Density and volume per atom of crystals that contain titanium

The table below lists the density and volume per atom of 9 crystals that contain titanium, calculated with r2SCAN in the unnamed code. Note the mean atomic mass column: it comes straight from the formula rather than from the calculations.

\begin{tabular}{lrrrr}
\hline
crystal & structure & density (g/cm³) & mean atomic mass (u) & volume per atom (Å³) \\
\hline
TiTe2 & fluorite & 6.179 & 101.02 & 27.15 \\
TiTe2 & rutile & 5.856 & 101.02 & 28.64 \\
TiCo & P4mm & 6.643 & 53.40 & 13.35 \\
TiCo & R-3m & 6.681 & 53.40 & 13.27 \\
TiSeS & P3m1 & 4.050 & 52.97 & 21.71 \\
TiP & zinc blende & 3.079 & 39.42 & 21.26 \\
TiAl & CsCl type & 3.896 & 37.42 & 15.95 \\
Ti3Al5 & P4/mmm & 3.661 & 34.81 & 15.79 \\
TiO2 & I4/m & 3.728 & 26.62 & 11.86 \\
\hline
\end{tabular}

If the crystals are compared in pairs, the one with the higher mean atomic mass usually also has the higher density. TiTe2 (fluorite) and TiCo (R-3m) go against this tendency. The mean atomic mass is higher for TiTe2 (fluorite) (101.02 u) than for TiCo (R-3m) (53.40 u), whereas the density of TiTe2 (fluorite), 6.179 g/cm³, is lower than that of TiCo (R-3m), 6.681 g/cm³. The volume per atom of TiTe2 (fluorite) is 27.15 Å³, compared with 13.27 Å³ for TiCo (R-3m). Density is the mean atomic mass over the volume per atom, so the extra room taken by the atoms of TiTe2 (fluorite) outweighs their greater mass and makes it the less dense crystal. Compare TiCo (R-3m) and TiSeS. Their mean atomic masses are close, 53.40 u and 52.97 u, yet their densities are not: 6.681 g/cm³ for TiCo (R-3m) against 4.050 g/cm³ for TiSeS.